# Maximum gap near the Fermi level and distance to the site's neighbours of point defects in crystals that contain sulfur

The following table collects calculated values of the maximum gap near the Fermi level and distance to the site's neighbours for 10 point defects in crystals that contain sulfur. Each value was obtained with AM05, as implemented in SIESTA 5.4.2.

```
crystal     crystal structure                                             defect  max. gap near the Fermi level (eV)  mean distance to neighbours (Å)
AgPTeS                     Cc                                           12.5% As                                 0.2                           2.3735
PbS                 rock salt                                           6.25% Au                                 0.4                           2.9847
As2Se2S                     –                                       25% P, sheet                                 0.7                           2.3746
Rb2GeS3                  C2/m                                           16.7% Br                                 0.8                           2.9680
MgHgS2                    R3m  7.14% N, +1.5% biaxial strain in the (0001) plane                                 0.9                           2.0902
AgGaS2                  I-42d                                           12.5% Zn                                 0.9                           2.3783
Mg2Zn2SeS3                 Cm  25% Ga, +1.6% biaxial strain in the (10-10) plane                                 1.0                           2.5009
Na2AgBi3S6               C2/m                         Zn-doped, cell of 24 atoms                                 1.1                           2.5987
CdS               zinc blende                          N-doped, cell of 32 atoms                                 1.1                           2.1708
LuSF                     R-3m                                           12.5% Zr                                 1.6                           2.6034
```

The distance to the site's neighbours does not follow the maximum gap near the Fermi level in any evident way. The maximum gap near the Fermi level ranges from 0.2 eV for AgPTeS with 12.5% As to 1.6 eV for LuSF with 12.5% Zr.